This table gives longitudinal speed of sound, Young's modulus and volume per atom for 7 elemental crystals. They were computed in CP2K at the PBE+D3 level.

```
crystal  structure  longitudinal speed of sound (km/s)  Young's modulus (GPa)  volume per atom (Å³)
Cu             fcc                                5.21                 169.64                  11.5
Ge         diamond                                4.82                 106.53                  23.7
Sn          I4/mmm                                2.87                  23.11                  27.8
Al             fcc                                6.90                  95.93                  16.0
As           Pm-3m                                4.71                 107.22                  20.2
In          I4/mmm                                2.54                  14.98                  26.7
Te          P3_121                                3.04                  51.01                  33.4
```

Across the table, the volume per atom tends to be smaller in crystals whose longitudinal speed of sound is higher. Te and In go against this tendency. The longitudinal speed of sound of Te is higher (3.04 km/s against 2.54 km/s), yet its volume per atom is larger: 33.4 Å³ against 26.7 Å³. Of all entries, Te has the largest volume per atom (33.4 Å³) and Cu the smallest (11.5 Å³).